**Band gaps for crystals that contain tin**

For 6 crystals that contain tin, I calculated the band gaps with LDA+U, using SIESTA. The values are collected below. The geometries used here come from an earlier relaxation with PBE. Unlike the other columns, the mean atomic mass is taken from the formula rather than from any calculation.

```
crystal	structure	mean atomic mass (u)	band gap (eV)
SnO2	Pbcn	50	0.63
HfGeSn2O8	P2/m	51	0.93
Ba2TiSnO6	P4/mmm	54	1.47
ZrSn3O8	P2	48	1.82
Sr2TiSnO6	Amm2	44	2.14
Si2SnO6	C2	30	3.06
```

There is a general tendency for the mean atomic mass to be lower in crystals whose band gap is larger, with some departures. One departure from the trend: Ba2TiSnO6 has a larger band gap than SnO2 (1.47 eV versus 0.63 eV), while its mean atomic mass is higher (54 u versus 50 u). Of the crystals listed, Si2SnO6 has the largest band gap, at 3.06 eV, while SnO2 has the smallest, at 0.63 eV.